### Densities of states near the Fermi level in a set of crystals of space group R3m

The densities of states near the Fermi level shown here for 12 crystals of space group R3m were obtained by calculation, with PBE as the method and FLEUR as the program. For the structures themselves we relied on a previous relaxation with PBEsol. The mean atomic mass in the table is taken from the formula rather than from the calculations.

```
crystal     mean atomic mass (u)  DOS within 0.2 eV of the Fermi level (states/eV per atom)
Li4InAu2Sn                  81.9                                                      0.281
Al2Cu2Ag                    57.8                                                      0.307
InCuTe2                    108.4                                                      0.124
TiMoN                       52.6                                                      0.545
GeSn2C                      80.5                                                      0.192
HfTiN2                      63.6                                                      0.379
CuBiTe2                    131.9                                                      0.379
B2SbN                       39.3                                                      0.205
Ga2AsN                      57.1                                                      0.135
Zn2AuIrGe2                 110.9                                                      0.402
Pt4Si3Ge                   117.2                                                      0.234
Li4Au2SnPb                  93.5                                                      0.245
```

We see no systematic link between the mean atomic mass and the density of states near the Fermi level among these crystals.